### Computed electron affinity and ionisation energy for single layers

The following table summarizes the electron affinity and ionisation energy of 18 single layers, as calculated with GPAW at the HSE06@PBE level. All calculations were performed on geometries previously relaxed with r2SCAN.

| crystal | electron affinity (eV) | ionisation energy (eV) |
|---|---|---|
| ZrHfS4 | 4.80 | 7.0 |
| PbAsSe | 4.79 | 6.1 |
| Bi2Sb2TeSe5 | 4.78 | 5.9 |
| ZrHf2Se2S4 | 4.66 | 6.5 |
| Zr3TeSeS4 | 4.66 | 6.3 |
| Pt3Se2S4 | 4.25 | 6.6 |
| BiSbTe2S | 4.22 | 5.5 |
| InSe | 4.18 | 6.4 |
| GeBiSbTe4 | 4.01 | 5.2 |
| Mo2SeS3 | 3.80 | 5.9 |
| WMoSeS3 | 3.64 | 5.8 |
| Al6Se5S | 3.61 | 6.3 |
| W2MoSe2S4 | 3.59 | 5.7 |
| Mo2TeSe2S | 3.48 | 5.3 |
| ZnSiCl6 | 3.22 | 8.6 |
| PbS | 2.56 | 4.9 |
| MgI2 | 2.41 | 7.0 |
| CsF | 0.66 | 6.8 |

Of all entries, ZnSiCl6 shows the highest ionisation energy (8.6 eV) and PbS the lowest (4.9 eV). No clear relation between the ionisation energy and the electron affinity is apparent in this table.